# Computed change in volume per atom, substitution energy and distance to the site's neighbours: bismuth-doped crystals that contain germanium

Each row of the table below is one of 8 bismuth-doped crystals that contain germanium. The columns give the change in volume per atom, substitution energy and distance to the site's neighbours, which we calculated with PET-OMAD-S in UPET.

| crystal | crystal structure | defect | change in volume (%) | substitution energy (eV) | mean distance to neighbours (Å) |
|---|---|---|---|---|---|
| Si3Ge2 | R-3m | Bi-doped, cell of 30 atoms | 2.56 | 1.396 | 2.6745 |
| SiGe | wurtzite | Bi-doped, cell of 36 atoms | 2.11 | 1.346 | 2.6402 |
| Si4GeC | P3m1 | Bi-doped, cell of 24 atoms | 3.20 | 2.282 | 2.3194 |
| Si2GeSn | P-4m2 | Bi-doped, cell of 32 atoms | 2.38 | 1.034 | 2.7054 |
| Ge11Sn | P3m1 | Bi-doped, cell of 48 atoms | 1.83 | 0.967 | 2.7118 |
| SiGe4C5 | Cm | Bi-doped, cell of 30 atoms | 3.23 | 2.790 | 2.2718 |
| Si4Ge3C | P-43m | Bi-doped, cell of 32 atoms | 3.06 | 1.454 | 2.4776 |
| Si5Ge3 | Pmm2 | Bi-doped, +1.5% biaxial strain in the (001) plane, cell of 32 atoms | 1.47 | 1.323 | 2.6569 |

The largest distance to the site's neighbours in the table belonged to Bi-doped Ge11Sn, with 2.7118 Å, and the smallest to Bi-doped SiGe4C5, with 2.2718 Å. The substitution energy and the distance to the site's neighbours tended to move in opposite directions. Crystals whose substitution energy was higher mostly had a distance to the site's neighbours that was smaller. Not all crystals followed this. Compared with Bi-doped SiGe, Bi-doped Si3Ge2 had a higher substitution energy, 1.396 eV against 1.346 eV, and still a larger distance to the site's neighbours, 2.6745 Å against 2.6402 Å.

Each defect was neutral, and each defect energy was taken relative to the pure elements with which atoms were exchanged.